## Defect formation energy, maximum shift of a host atom and outward shift of the neighbours for strontium vacancies

Included here are 14 strontium vacancies, each with its defect formation energy, maximum shift of a host atom and outward shift of the neighbours. The calculations were carried out in UPET 0.3.1 at the PET-OMat-S level.

\begin{tabular}{lrrrrr}
\hline
crystal & crystal structure & defect & defect formation energy (eV) & max. shift of a host atom (Å) & mean outward shift of neighbours (Å) \\
\hline
SrAl4 & I4/mmm & Sr vacancy, cell of 44 atoms & 1.4 & 0.048 & -0.02 \\
SrMg4Ti & P-6m2 & Sr vacancy, cell of 35 atoms & 1.7 & 0.204 & -0.06 \\
SrTiSi2 & Pmc2\_1 & Sr vacancy, cell of 31 atoms & 2.0 & 0.388 & -0.05 \\
SrSi2 & Pnma & Sr vacancy (9-fold site), cell of 23 atoms & 2.3 & 0.166 & 0.00 \\
SrAlSi & P-6m2 & Sr vacancy, cell of 23 atoms & 2.4 & 0.167 & -0.03 \\
SrFe2As2 & I4/mmm & Sr vacancy, cell of 24 atoms & 2.5 & 0.076 & -0.01 \\
SrS & rock salt & Sr vacancy, cell of 31 atoms & 2.7 & 0.131 & 0.13 \\
SrAl2Si2 & P-3m1 & Sr vacancy, cell of 29 atoms & 3.1 & 0.037 & -0.01 \\
SrCd2SbP & P3m1 & Sr vacancy, cell of 29 atoms & 3.4 & 0.193 & -0.03 \\
SrZn2P2 & P-3m1 & Sr vacancy, cell of 29 atoms & 4.0 & 0.060 & 0.03 \\
SrLaGaO4 & Imm2 & Sr vacancy, −1.5\% biaxial strain in the (100) plane, cell of 34 atoms & 7.5 & 0.295 & 0.09 \\
Sr2TaAlO6 & Fm-3m & Sr vacancy, cell of 39 atoms & 7.8 & 0.071 & 0.06 \\
SrTiO3 & cubic perovskite & Sr vacancy, cell of 39 atoms & 8.0 & 0.072 & 0.07 \\
BaSr2P2O8 & R-3m & Sr vacancy, cell of 25 atoms & 9.0 & 0.378 & 0.05 \\
\hline
\end{tabular}

At 0.388 Å, the maximum shift of a host atom of the Sr vacancy in SrTiSi2 is the largest in the table, whereas that of the Sr vacancy in SrAl2Si2, at 0.037 Å, is the smallest. No consistent link between maximum shift of a host atom and outward shift of the neighbours is apparent in these data. Taking only the 4 crystals that contain aluminium, the mean maximum shift of a host atom comes to 0.081 Å. The other crystals give a mean of 0.196 Å. Every defect in this data set is neutral, and the energies assume that atoms are exchanged with the pure elements.